Using GPAW with PBEsol, we computed the volume per atom, density and formation energy of 11 crystals that contain cadmium, and the table reports the results. The mean atomic mass needs no calculation, since it follows from the chemical formula alone.

```
crystal      structure  mean atomic mass (u)  volume per atom (Å³)  density (g/cm³)  formation energy (eV/atom)
In2Cd3Pt3         Pmm2                 144.0                  17.8             13.4                       -0.21
Cd4Pb2Se3S3       P3m1                  99.8                  29.2              5.7                       -0.48
HfCd2         P6_3/mmc                 134.4                  20.0             11.2                        0.04
CdSn2Pb3S6        Cmmm                  97.0                  24.0              6.7                       -0.51
CdAg2GeSe4          P1                  89.6                  25.7              5.8                       -0.25
ZnCdTe2          I-42d                 108.2                  30.6              5.9                       -0.39
Cd4TeS3          Pm-3m                  84.2                  21.6              6.5                       -0.40
Cd2WGeO6            R3                  57.7                  13.4              7.2                       -1.52
TaCd2             Cmmm                 135.3                  18.8             12.0                        0.20
NaCd              Pmmn                  67.7                  24.0              4.7                        0.01
MgCdTe2           P3m1                  98.0                  33.6              4.8                       -0.60
```

- The largest volume per atom in the table belongs to MgCdTe2 (33.6 Å³), and the smallest to Cd2WGeO6 (13.4 Å³).
- A higher density is mostly accompanied by a smaller volume per atom in this set, though not in every case.
- An example that departs from the trend is ZnCdTe2. Its density of 5.9 g/cm³ lies above the 4.7 g/cm³ of NaCd, yet its volume per atom is larger: 30.6 Å³ against 24.0 Å³.
- The higher density of ZnCdTe2 compared with NaCd, despite its larger volume per atom, follows from the mean atomic mass. The atoms of ZnCdTe2 weigh 108.2 u on average, those of NaCd only 67.7 u, and since density is mean atomic mass over volume per atom, this outweighs the difference in volume.
- The 3 crystals that contain tellurium have a mean volume per atom of 28.6 Å³, the others one of 21.6 Å³.